We calculated the formation energy and elastic constant C11 of 21 crystals that contain cadmium with SevenNet-l3i5 in SevenNet, and the results are listed below. The mean atomic mass is fixed by the formula, so it is not a calculated result like the rest.

```
crystal     structure  formation energy (eV/atom)  C11 (GPa)  mean atomic mass (u)
MnCdTe2          P312                      -0.188         66                105.64
ZnCd2Se2S       I-4m2                      -0.658         77                 80.03
Zn4CdTe4Se        R3m                      -0.498         71                 96.33
Zn2CdHgS4        P3m1                      -0.565         81                 71.50
CdPtPb         P4/nmm                      -0.201         92                171.56
MgCdPb2N4         I-4                       0.370        124                 75.89
Cd4TeSeS2        P3m1                      -0.567         63                 90.04
BeCd5Se3S3       P3m1                      -0.591          7                 75.35
CdCoSi2As2        R3m                      -0.083        136                 62.89
CdPbF4         P4/mmm                      -2.315        109                 65.93
Cd4CCl4        I4/mmm                      -0.340         75                 67.05
MnCd2SeS2        P3m1                      -0.584         74                 70.47
Ba3CdP2O       P4/mmm                      -1.240         46                 86.05
Ga3InCd2O8       R-3m                      -1.581        221                 48.34
Cd5PbSe3S3       P3m1                      -0.583         61                 91.86
ScCd        CsCl type                      -0.303         72                 78.68
MnCdS2          P-3m1                      -0.505        101                 57.87
Cd4CF4         I4/mmm                      -1.182        114                 59.74
CdAuSn2         P-6m2                      -0.067         62                136.70
CdBiO3             R3                      -1.021        167                 73.88
CdPbTe2           R3m                      -0.352         35                143.70
```

On the whole, crystals with a higher mean atomic mass have a lower elastic constant C11, though not every pair follows this. Not every crystal fits, though. CdPtPb has a higher mean atomic mass than BeCd5Se3S3 (171.56 u against 75.35 u), yet a higher elastic constant C11 (92 GPa against 7 GPa). The mean elastic constant C11 is 145 GPa among the 3 crystals that contain oxygen, compared with 79 GPa among the rest.